Computed mean nearest-neighbour distance and density, crystals that contain antimony

For each of 9 crystals that contain antimony, the mean nearest-neighbour distance and density were calculated with vdW-DF-cx using SIESTA and are given in the table below.

```
crystal          structure  mean nearest-neighbour distance (Å)  density (g/cm³)
GeSb2Te2Se2            R3m                                2.895              6.0
Ga2SbAs              P-4m2                                2.553              5.3
AlGa2Sb3            C222_1                                2.679              5.0
InSbTe3                P-1                                3.001              6.5
Ga2In4Sb2AsP3           Cm                                2.546              5.1
InSb           zinc blende                                2.848              5.5
Pb2BiSbS6             C2/m                                2.661              6.0
GaIn2Sb2As            C2/m                                2.826              6.8
Al2In2SbP3            Amm2                                2.486              4.1
```

As a rule, the density is higher for the crystals whose mean nearest-neighbour distance is larger. The tendency does not hold for GeSb2Te2Se2 and GaIn2Sb2As. Although GeSb2Te2Se2 has the larger mean nearest-neighbour distance, 2.895 Å against 2.826 Å, its density of 6.0 g/cm³ is lower than the 6.8 g/cm³ of GaIn2Sb2As.

AlGa2Sb3 also runs against the tendency. Its mean nearest-neighbour distance is larger than that of Ga2SbAs (2.679 Å against 2.553 Å), yet its density is lower than that of Ga2SbAs (5.0 g/cm³ against 5.3 g/cm³). Of all entries, GaIn2Sb2As has the highest density (6.8 g/cm³). The lowest belongs to Al2In2SbP3 (4.1 g/cm³).

Calculations of this kind say nothing about whether each crystal can be made, and some of these crystals exist only on paper.